For 9 crystals of space group I-4m2, the volume per atom and elastic constant C12 were computed with MACE 0.3.16 using MACE-MPA-0. The values are collected in the table below.

| crystal | volume per atom (Å³) | C12 (GPa) |
|---|---|---|
| SrFePdGe2 | 19.39 | 22 |
| Zn4HgS5 | 21.45 | 29 |
| SrTiNiAs2 | 20.57 | 47 |
| CeCuAgGe2 | 19.23 | 48 |
| MgAl2Ga | 17.86 | 48 |
| Cu3Pd3Sb2 | 15.67 | 100 |
| Cu2AgPt | 14.46 | 138 |
| CrMoB2 | 9.43 | 173 |
| WMoB2 | 10.47 | 290 |

Crystals with a larger volume per atom tend to have a lower elastic constant C12. A comparison of Zn4HgS5 with SrFePdGe2 runs the other way. With 21.45 Å³ against 19.39 Å³, the volume per atom of Zn4HgS5 is larger, while its elastic constant C12, 29 GPa against 22 GPa, is higher. Of the crystals listed, Zn4HgS5 has the largest volume per atom, at 21.45 Å³, and CrMoB2 the smallest, at 9.43 Å³.